## Calculated mean nearest-neighbour distance and surface energy for films with (110) faces

This table holds mean nearest-neighbour distance and surface energy for 16 films with (110) faces. The values come from PET-OMAD-S calculations run in UPET.

| crystal | crystal structure | film | mean nearest-neighbour distance (Å) | surface energy (J/m²) |
|---|---|---|---|---|
| Zn2GeO4(110) | I-42d | 10.1 Å | 1.79 | 0.9 |
| NaC(110) | I4_1/acd | 4.8 Å | 1.88 | 0.4 |
| TiN(110) | rock salt | 10.4 Å | 2.04 | 3.0 |
| InN(110) | zinc blende | 10.7 Å | 2.12 | 1.5 |
| Zr2HfN3(110) | I4/mmm | 6.8 Å | 2.21 | 1.4 |
| AlCuS2(110) | I-42d | 3.7 Å | 2.21 | 0.5 |
| Li2S(110) | antifluorite | 4.0 Å | 2.36 | 0.5 |
| InCuSe2(110) | I-42d | 8.2 Å | 2.40 | 0.4 |
| InAgS2(110) | I-42d | 4.2 Å | 2.42 | 0.3 |
| AlAs(110) | zinc blende | 8.1 Å | 2.44 | 0.8 |
| Al2CuRu(110) | Cmme | 8.7 Å | 2.49 | 1.8 |
| TaMo4(110) | I4/m | 5.0 Å | 2.54 | 3.3 |
| VZn2Au(110) | P4/mmm | 5.8 Å | 2.59 | 1.4 |
| NaScPd2(110) | P4/mmm | 4.6 Å | 2.70 | 0.9 |
| HfRu(110) | CsCl type | 13.8 Å | 2.73 | 2.3 |
| In(110) | fcc | 6.8 Å | 3.24 | 0.5 |

For the surface energy, the two ends of the table are InAgS2(110) at 0.3 J/m² and TaMo4(110) at 3.3 J/m². The surface energies do not follow the mean nearest-neighbour distances in any recognisable pattern. Of the crystals in the table, 3 contain sulfur. Their mean surface energy is 0.4 J/m², and that of the others is 1.4 J/m². Compare TaMo4(110) and VZn2Au(110). Their mean nearest-neighbour distances are nearly equal (2.54 Å against 2.59 Å), yet the surface energy of TaMo4(110) is 3.3 J/m² and that of VZn2Au(110) is 1.4 J/m².